## Tabulated volume per atom, density and density of states near the Fermi level of crystals that contain carbon

For 15 crystals that contain carbon, the volume per atom, density and density of states near the Fermi level were calculated with PBE+D3(BJ) in CP2K. The values are collected in the following table.

| crystal | structure | volume per atom (Å³) | density (g/cm³) | DOS within 0.2 eV of the Fermi level (states/eV per atom) |
|---|---|---|---|---|
| SnGeSiC | P3m1 | 18.6 | 5.16 | 0.052 |
| GeSn4C3 | Amm2 | 19.4 | 6.25 | 0.070 |
| Si4GeC3 | Amm2 | 12.5 | 3.68 | 0.097 |
| Si3GeSnC3 | P3m1 | 14.0 | 4.61 | 0.122 |
| GeSn4C3 | P-4m2 | 19.0 | 6.36 | 0.127 |
| GePb4C3 | Amm2 | 22.6 | 8.61 | 0.161 |
| GeSn3C2 | P3m1 | 20.1 | 6.23 | 0.186 |
| Si3C | R3m | 14.2 | 2.81 | 0.196 |
| Si2GeC | P-4m2 | 14.9 | 3.92 | 0.203 |
| GePb3C2 | P3m1 | 22.9 | 8.70 | 0.234 |
| Si3GeC2 | P3m1 | 12.8 | 3.92 | 0.256 |
| Si5C3 | R3m | 11.3 | 3.25 | 0.273 |
| GePb2C | P-4m2 | 25.1 | 8.26 | 0.286 |
| SnC | rock salt | 14.1 | 7.72 | 0.473 |
| La3AlC | Pm-3m | 27.7 | 5.46 | 0.725 |

Of all entries, La3AlC shows the largest volume per atom and Si5C3 the smallest, with values of 27.7 Å³ and 11.3 Å³. In general, a larger volume per atom goes with a higher density, although the trend is not strict. La3AlC and SnC run against this tendency. La3AlC has the larger volume per atom of the two (27.7 Å³ and 14.1 Å³), while its density is lower (5.46 g/cm³ and 7.72 g/cm³). The density of a crystal equals its mean atomic mass divided by its volume per atom. With the mass in u and the volume in Å³, multiplying by 1.6605 gives the density in g/cm³. Averaged over the 7 crystals that contain silicon, the volume per atom is 14.0 Å³. For the remaining crystals the mean is 21.4 Å³.